**Crystals that contain oxygen compared by exciton binding energy and refractive index at 589 nm with excitons**

These 13 crystals that contain oxygen are listed with their exciton binding energy and refractive index at 589 nm with excitons, which we calculated with HSE06+BSE in VASP. The crystal structures were relaxed beforehand with HSE06, a different method from the one used here. The mean atomic mass column comes from the formula alone, not from the calculations.

```
crystal,binding energy of the lowest direct exciton (eV),"refractive index at 589 nm, with excitons",mean atomic mass (u)
MnWO4 (P2/c),0.41,2.43,50
CaTiO3 (I4/mcm),0.47,2.45,27
InAsO3 (R3m),0.48,2.04,48
SrZrO3 (I4/mcm),0.56,2.18,45
SrZrO3 (R-3c),0.61,2.12,45
ZrTiO4 (I-4m2),0.62,2.34,34
Ta2O5 (Pbam),0.76,2.03,63
MgZr2O5 (Cmcm),0.87,2.01,36
YAsO3 (R3m),0.91,1.97,42
MgZrO3 (R-3),1.14,2.02,33
TiO2 (Fd-3m),1.21,1.94,27
SiO2 (P6_222),1.31,1.55,20
SnSiO4 (P6_3),1.66,1.60,35
```

Refractive index at 589 nm with excitons and exciton binding energy roughly move against each other: where the refractive index at 589 nm with excitons is higher, the exciton binding energy is mostly smaller. Compare ZrTiO4 and InAsO3. The refractive index at 589 nm with excitons of ZrTiO4 is higher (2.34 against 2.04), but its exciton binding energy is larger (0.62 eV against 0.48 eV). SnSiO4 has the largest exciton binding energy in the table, 1.66 eV, while MnWO4 has the smallest, 0.41 eV. InAsO3 and MgZrO3 have nearly the same refractive index at 589 nm with excitons, 2.04 and 2.02, but clearly different exciton binding energies, 0.48 eV and 1.14 eV.